# Point defects in crystals that contain selenium: defect formation energy, outward shift of the neighbours and maximum shift of a host atom

This table reports calculated defect formation energy, outward shift of the neighbours and maximum shift of a host atom for 10 point defects in crystals that contain selenium. The calculations were made with PET-OMat-S+D3(BJ) in UPET.

| crystal | crystal structure | defect | defect formation energy (eV) | mean outward shift of neighbours (Å) | max. shift of a host atom (Å) |
|---|---|---|---|---|---|
| GaInSe2 | – | Se vacancy (next to 3 Ga), sheet, cell of 35 atoms | 2.924 | −0.243 | 0.27 |
| SnSeS | P3m1 | S-on-Sn antisite, +0.8% biaxial strain in the (0001) plane, cell of 27 atoms | 2.248 | −0.027 | 0.17 |
| BiSbTe2Se | R3m | Se vacancy (6-fold site), cell of 29 atoms | 2.226 | −0.166 | 0.22 |
| Sn4SeS7 | Pm | S vacancy (site 6 of 7), cell of 23 atoms | 1.850 | 0.012 | 0.69 |
| Mo4SeS7 | P3m1 | Mo vacancy (site 3 of 4), cell of 47 atoms | 5.505 | −0.046 | 0.16 |
| ZrHfSe4 | P-3m1 | Zr vacancy, cell of 23 atoms | 7.191 | −0.065 | 0.08 |
| GaIn3Se2S2 | R3m | Ga vacancy, +2.4% biaxial strain in the (0001) plane, cell of 31 atoms | 1.994 | 0.269 | 1.23 |
| MgZn2CdTe2Se2 | Cmm2 | Mg-on-Zn antisite, cell of 32 atoms | −1.009 | 0.090 | 0.11 |
| Ga6Te2Se3S | – | Te-on-Se antisite (site 1 of 2), sheet, cell of 36 atoms | 0.494 | 0.054 | 0.07 |
| Mg3TeSeS | P3m1 | Mg vacancy (next to 1 Se and 3 Te), cell of 53 atoms | 2.875 | −0.315 | 0.38 |

Of the crystals in the table, the Zr vacancy in ZrHfSe4 has the highest defect formation energy (7.191 eV) and the Mg-on-Zn antisite in MgZn2CdTe2Se2 the lowest (−1.009 eV). A larger outward shift of the neighbours usually goes with a lower defect formation energy in this table. The Zr vacancy in ZrHfSe4 does not fit this tendency: its outward shift of the neighbours is larger than that of the Mg vacancy in Mg3TeSeS (−0.065 Å against −0.315 Å), yet its defect formation energy is higher (7.191 eV against 2.875 eV). Taking the 4 crystals that contain tellurium as a group, I obtain a mean defect formation energy of 1.147 eV, against 3.619 eV for all other entries. The defects are neutral, and their energies refer to atoms exchanged with the pure elements.